Calculations with MS2 in GPAW gave the minimum direct gaps listed here for 9 crystals that contain gallium. All structures had first been relaxed with PBE. The mean atomic mass came from the formula, not from the calculations.

| crystal | mean atomic mass (u) | minimum direct gap (eV) |
|---|---|---|
| Al2GaBN4 (Pm) | 23.82 | 3.416 |
| LiGaO2 (R-3m) | 27.17 | 4.183 |
| GaPO4 (I-4) | 27.45 | 5.252 |
| Al2GaP3 (P3m1) | 36.10 | 2.558 |
| AlGa2InP4 (Cm) | 50.64 | 1.504 |
| Al2GaAs2P (Imm2) | 50.75 | 2.120 |
| Ga2AsP (C2) | 61.34 | 1.346 |
| GaAlAs2 (P3m1) | 61.64 | 1.232 |
| AlGa2As3 (R3) | 65.20 | 0.924 |

At the top of the range in minimum direct gap stood GaPO4 with 5.252 eV, and at the bottom AlGa2As3 with 0.924 eV. Crystals with a larger minimum direct gap mostly had a lower mean atomic mass.

GaPO4 and Al2GaBN4 went against this. GaPO4 had the larger minimum direct gap, 5.252 eV against 3.416 eV, but its mean atomic mass, 27.45 u, was higher than the 23.82 u of Al2GaBN4. Across the table, the 4 crystals that contain arsenic had a mean minimum direct gap of 1.405 eV, and the others one of 3.383 eV.